# Calculated densities of states near the Fermi level of crystals that contain scandium

VASP 6.6.1 calculations with MS2 gave the densities of states near the Fermi level of the 13 crystals that contain scandium in the table. Relaxation of the structures had been done earlier, with PBE. Mean atomic masses come from the chemical formulas, not from the calculations.

\begin{tabular}{lrrr}
\hline
crystal & structure & mean atomic mass (u) & DOS within 0.2 eV of the Fermi level (states/eV per atom) \\
\hline
SrSc2NbO6 & R32 & 37 & 0.37 \\
NaScNb2O6 & P4/mmm & 35 & 0.50 \\
Sc2TaSbN4 & P-6m2 & 56 & 0.22 \\
Sc2TaBiN4 & P-6m2 & 67 & 0.27 \\
KScNb2O6 & P4/mmm & 37 & 0.49 \\
Li2ScTaRh4 & R-3m & 81 & 0.48 \\
LiScNb2O6 & P4/mmm & 33 & 0.51 \\
ScAl2P3 & P-6m2 & 32 & 0.14 \\
Sc2NbPbO6 & R32 & 49 & 0.46 \\
ScAl2Sb3 & P-6m2 & 77 & 0.42 \\
Y4MgScOs2 & R-3m & 101 & 0.71 \\
Sc2AlGaAs4 & P4/mmm & 61 & 0.32 \\
ScHfN2F & P-6m2 & 54 & 0.26 \\
\hline
\end{tabular}

Here the density of states near the Fermi level gives no clear indication of the mean atomic mass. Going down the group in LiScNb2O6 0.51 states/eV per atom, NaScNb2O6 0.50 states/eV per atom, KScNb2O6 0.49 states/eV per atom, each substitution decreases the density of states near the Fermi level.

Whether each of these crystals can actually be made is not settled by such calculations, and some are purely hypothetical.